**Calculated electron affinity, minimum direct gap and ionisation energy of films that contain lithium**

For 6 films that contain lithium, the table reports the electron affinity, minimum direct gap and ionisation energy. All entries come from LDA calculations that we run in Quantum ESPRESSO 7.5. The geometries stem from an earlier relaxation at the PBE level.

| crystal | crystal structure | film | electron affinity (eV) | minimum direct gap (eV) | ionisation energy (eV) |
|---|---|---|---|---|---|
| LiCl(10-10) | wurtzite | 13.6 Å | 2.22 | 5.46 | 7.676 |
| Li2CO3(001) | C2/c | 8.7 Å | 1.29 | 5.18 | 6.343 |
| LiNbO3(11-20) | R3c | 10.4 Å | 3.90 | 3.09 | 6.993 |
| Li4SeS(11-20) | R-3m | 10.4 Å | 2.50 | 2.98 | 5.480 |
| LiBeAs(100) | P4/nmm | 9.4 Å | 3.40 | 1.37 | 4.443 |
| LiBC5(010) | – | 12 Å, C at the surface | 5.25 | 1.12 | 5.457 |

A larger minimum direct gap mostly goes with a higher ionisation energy in this set. The trend does not hold for Li2CO3(001) and LiNbO3(11-20). Although the minimum direct gap of Li2CO3(001) is larger (5.18 eV against 3.09 eV), its ionisation energy is lower (6.343 eV against 6.993 eV). The table spans ionisation energy values between 4.443 eV, for LiBeAs(100), and 7.676 eV, for LiCl(10-10).